**Calculated band gaps for crystals of space group C2**

We ran PBEsol calculations in CP2K 2026.2 for 11 crystals of space group C2. The table shows the resulting band gaps. The geometries come from an earlier relaxation with PBE. The mean atomic mass follows directly from each formula.

| crystal | mean atomic mass (u) | band gap (eV) |
|---|---|---|
| ScAlSi2O7 | 21.83 | 4.5 |
| In6SbAsP4 | 84.12 | 0.0 |
| Al2AsP | 39.96 | 1.4 |
| ScGaSi2O7 | 25.71 | 3.8 |
| ZrTiSi3Ge | 49.33 | 0.0 |
| LaNb2AlO8 | 39.97 | 2.4 |
| PdPtF8 | 45.35 | 0.7 |
| ScInSi2O7 | 29.81 | 3.3 |
| ScTaAlGaSi2 | 63.13 | 0.0 |
| HfCoNiSi2 | 70.46 | 0.0 |
| Li4IrRuO6 | 34.75 | 0.0 |

The band gap and the mean atomic mass tend to move in opposite directions. An example against the trend: PdPtF8 has a band gap of 0.7 eV, Li4IrRuO6 one of 0.0 eV. The mean atomic mass of PdPtF8 is 45.35 u, which is higher than 34.75 u for Li4IrRuO6. The mean band gap is 2.8 eV for the 5 crystals that contain oxygen. It is 0.3 eV for all other entries.